### Change in volume per atom and distance to the site's neighbours of silicon-doped crystals that contain phosphorus

Below are the change in volume per atom and distance to the site's neighbours of 10 silicon-doped crystals that contain phosphorus, all computed with PBEsol using the unnamed code.

```
crystal     crystal structure                                                             defect  change in volume (%)  mean distance to neighbours (Å)
AlIn4Sb2P3                R3m                                         Si-doped, cell of 30 atoms                 −1.97                            2.471
AlGaInP3                   C2                                         Si-doped, cell of 36 atoms                 −0.48                            2.287
AlPO4                     I-4  Si-doped, −1% biaxial strain in the (001) plane, cell of 48 atoms                 −0.41                            1.639
Al3B2AsP4                 R3m                                         Si-doped, cell of 40 atoms                 −0.28                            2.230
In2AsP                 Pmn2_1                                         Si-doped, cell of 32 atoms                 −0.27                            2.549
In3CuP2Te2              P-4m2                                         Si-doped, cell of 32 atoms                  0.21                            2.544
TaNbP2                     Cm                                         Si-doped, cell of 36 atoms                  0.33                            2.553
AlP                 NiAs type                                         Si-doped, cell of 48 atoms                  0.54                            2.563
AlGa5P3N3                P3m1                                         Si-doped, cell of 36 atoms                  3.67                            2.409
In3P2N                   P3m1                                         Si-doped, cell of 24 atoms                  4.08                            2.563
```

A larger change in volume per atom tends to go with a larger distance to the site's neighbours. Si-doped Al3B2AsP4 and Si-doped AlIn4Sb2P3 are an exception. With −0.28 % against −1.97 %, Si-doped Al3B2AsP4 has the larger change in volume per atom, yet its distance to the site's neighbours of 2.230 Å is smaller than the 2.471 Å of Si-doped AlIn4Sb2P3.